Calculations with PW91 in SIESTA were carried out for 6 crystals that contain caesium, and the resulting Young's modulus, band gap and density are collected below.

| crystal | structure | Young's modulus (GPa) | band gap (eV) | density (g/cm³) |
|---|---|---|---|---|
| CsCaF3 | cubic perovskite | 71.28 | 6.98 | 4.014 |
| CsRbZrF6 | P3m1 | 33.81 | 6.81 | 4.179 |
| CsF | rock salt | 29.81 | 5.39 | 4.545 |
| Cs2NaInF6 | Fm-3m | 52.90 | 5.17 | 4.664 |
| Cs2CaHgF6 | Fm-3m | 58.17 | 3.71 | 5.293 |
| CsHgF3 | cubic perovskite | 46.03 | 1.13 | 6.467 |

The highest Young's modulus in the table is found for CsCaF3 (71.28 GPa), the lowest for CsF (29.81 GPa). Within this set, the band gap cannot be inferred from the Young's modulus, as no clear relation between them is seen.

These results do not show that every crystal listed can be made. Some of them exist only on paper.